**Crystals of space group I4_1/amd compared by density, mean nearest-neighbour distance and Fermi velocity**

Calculated with PBEsol in VASP 6.6.1, the density, mean nearest-neighbour distance and Fermi velocity of 9 crystals of space group I4_1/amd are collected in the table below.

```
crystal,density (g/cm³),mean nearest-neighbour distance (Å),mean Fermi velocity (×10⁵ m/s)
ThPb,12.4,3.2889,3.99
NiAg,10.3,2.6599,2.18
Al,2.4,2.7115,13.80
Bi,10.7,3.2415,14.76
NbCu,8.9,2.6708,2.86
In,7.2,3.0388,13.12
NbIn,9.0,2.9171,3.23
NiCu,9.4,2.4764,2.07
Rb,1.6,4.6409,6.49
```

Mean nearest-neighbour distance ranges from 2.4764 Å for NiCu up to 4.6409 Å for Rb. As a general tendency, a higher Fermi velocity goes with a larger mean nearest-neighbour distance in this table. One exception: Al has the higher Fermi velocity (13.80 ×10⁵ m/s against 3.99 ×10⁵ m/s for ThPb), yet its mean nearest-neighbour distance (2.7115 Å) is smaller than that of ThPb (3.2889 Å).